## Results for crystals of four elements: Young's modulus and mean nearest-neighbour distance

The table below gives the Young's modulus and mean nearest-neighbour distance of 18 crystals of four elements, all calculated with PET-MAD-S 1.6 in UPET.

```
crystal     structure  Young's modulus (GPa)  mean nearest-neighbour distance (Å)
SrTa2NbC6          Cm                 142.32                                 1.72
Al2GaBN4         Fmm2                 316.07                                 1.74
YAlIn2N4           Cm                 137.27                                 2.04
ScAl2GaN4        P2/m                 423.98                                 2.06
ZrHfTi2N4        R-3m                 356.62                                 2.18
Zr2HfTiN4        Cccm                 338.36                                 2.22
NbWSiC           Pmm2                 261.45                                 2.31
ScAlGa2S6          R3                  93.91                                 2.40
Al5InAs3P3         Cm                 100.77                                 2.41
Al4InAs3P2        R3m                  97.37                                 2.44
PdRuSiGe         P2_1                 196.12                                 2.47
YW6P4Cl4          P-1                  80.97                                 2.50
YNbCu2Si4        P4mm                 192.93                                 2.52
Ga2In2Sb3P       Fmm2                  68.00                                 2.55
GaIn4Sb3P2         Cm                  65.64                                 2.59
CsYZnTe3         Cmcm                  32.98                                 2.93
K2ZnCdBi2       P-6m2                  38.04                                 3.12
Cs4Ag2BiSb       Amm2                  15.81                                 3.30
```

Cs4Ag2BiSb has the largest mean nearest-neighbour distance in the table, at 3.30 Å, and SrTa2NbC6 the smallest, at 1.72 Å. Broadly, the larger the mean nearest-neighbour distance, the lower the Young's modulus, though the rule is not strict. There are exceptions, such as Zr2HfTiN4 compared with SrTa2NbC6. The mean nearest-neighbour distance is larger for Zr2HfTiN4, at 2.22 Å rather than 1.72 Å, and yet the Young's modulus is higher, at 338.36 GPa rather than 142.32 GPa. SrTa2NbC6 and Al2GaBN4 have almost the same mean nearest-neighbour distance (1.72 Å and 1.74 Å), but their Young's modulus differs clearly (142.32 GPa against 316.07 GPa).